We calculate the mean nearest-neighbour distance and band gap of 13 crystals that contain scandium. We use PBE and run the calculations in GPAW. The table below shows the results.

| crystal | structure | mean nearest-neighbour distance (Å) | band gap (eV) |
|---|---|---|---|
| LaYScAlO6 | R3 | 2.03 | 4.542 |
| LaScNb2O8 | I-4 | 1.95 | 3.455 |
| Ca2ScNbO6 | I4/m | 2.09 | 3.227 |
| ScAlN2 | Pna2_1 | 1.95 | 3.052 |
| ScTaPb2O6 | Pmm2 | 2.06 | 2.502 |
| LiScS2 | R-3m | 2.60 | 1.508 |
| Sc2Al3InN6 | Amm2 | 2.06 | 0.618 |
| ScNiSb | half-Heusler | 2.64 | 0.276 |
| ScZr3N4 | Pm-3m | 2.28 | 0.000 |
| ScInHgC2 | P-4m2 | 2.40 | 0.000 |
| Sc2Ta2GaAs | F222 | 2.73 | 0.000 |
| Lu3ScAg4 | Im-3m | 3.06 | 0.000 |
| ScRh3B | Pm-3m | 2.23 | 0.000 |

The band gap and the mean nearest-neighbour distance tend to move in opposite directions. A larger band gap usually goes with a smaller mean nearest-neighbour distance. An exception is LiScS2 against ScRh3B. Its band gap is larger (1.508 eV against 0.000 eV), yet its mean nearest-neighbour distance is larger (2.60 Å against 2.23 Å).